### A table of density and mean nearest-neighbour distance for crystals of space group P4/nmm

For 9 crystals of space group P4/nmm, the density and mean nearest-neighbour distance were computed with PBEsol in VASP 6.6.1, and the results appear in the table. The column of mean atomic masses derived from the formulas, not from the calculations.

\begin{tabular}{lrrr}
\hline
crystal & density (g/cm³) & mean atomic mass (u) & mean nearest-neighbour distance (Å) \\
\hline
LaSF & 5.712 & 63.3 & 2.6683 \\
NdIO & 6.532 & 95.7 & 2.6578 \\
InSb & 7.132 & 118.3 & 3.0067 \\
HfTiGe & 9.321 & 99.7 & 2.6310 \\
SrAgHS & 5.351 & 57.1 & 2.5469 \\
WPO5 & 6.096 & 42.1 & 1.6431 \\
LiAl2Ag2 & 4.968 & 55.3 & 2.6475 \\
HfGeSe & 10.001 & 110.0 & 2.7098 \\
Sn & 7.156 & 118.7 & 3.0610 \\
\hline
\end{tabular}

At one end of the range was HfGeSe, with a density of 10.001 g/cm³. At the other was LiAl2Ag2, with 4.968 g/cm³. Crystals with a higher mean atomic mass mostly had a higher density as well. One exception was InSb compared with HfTiGe. Its mean atomic mass was higher, at 118.3 u versus 99.7 u, but its density, at 7.132 g/cm³, was lower than the 9.321 g/cm³ of HfTiGe. Although the atoms of InSb were heavier, it was the less dense of the two. They occupied 27.542 Å³ each, compared with 17.755 Å³ in HfTiGe, and density is mean atomic mass over volume per atom.